Results for crystals that contain tungsten: mean nearest-neighbour distance, Debye temperature and elastic constant C13

The table below contains 9 crystals that contain tungsten, together with their mean nearest-neighbour distance, Debye temperature and elastic constant C13 as calculated in SevenNet with SevenNet-l3i5.

| crystal | mean nearest-neighbour distance (Å) | elastic Debye temperature (K) | C13 (GPa) |
|---|---|---|---|
| VW4N5 (I4/m) | 2.07 | 292.0 | 263.2 |
| NbWC (R3m) | 2.13 | 320.3 | 171.5 |
| HfWN2 (P-3m1) | 2.26 | 390.6 | 226.8 |
| TiAl2W3C2 (P3m1) | 2.28 | 346.4 | 143.9 |
| CoPt2W2Si4 (P3m1) | 2.43 | 203.1 | 169.0 |
| Ta2Co9W (P-3m1) | 2.53 | 421.6 | 185.0 |
| WSiGe (I4mm) | 2.66 | 402.0 | 94.5 |
| VWGe (I4mm) | 2.67 | 264.9 | 148.9 |
| Ag3W (I4/mmm) | 2.89 | 226.4 | 122.2 |

Among these crystals, the mean nearest-neighbour distance of Ag3W is the largest, at 2.89 Å. That of VW4N5 is the smallest, at 2.07 Å. The elastic constant C13 broadly runs against the mean nearest-neighbour distance: where the mean nearest-neighbour distance is larger, the elastic constant C13 is mostly lower. The tendency does not hold for every pair. For Ta2Co9W, the mean nearest-neighbour distance is larger than for TiAl2W3C2 (2.53 Å and 2.28 Å), but the elastic constant C13 is higher (185.0 GPa and 143.9 GPa). For HfWN2 and TiAl2W3C2, the mean nearest-neighbour distance is nearly equal (2.26 Å and 2.28 Å), while the elastic constant C13 differs markedly (226.8 GPa and 143.9 GPa).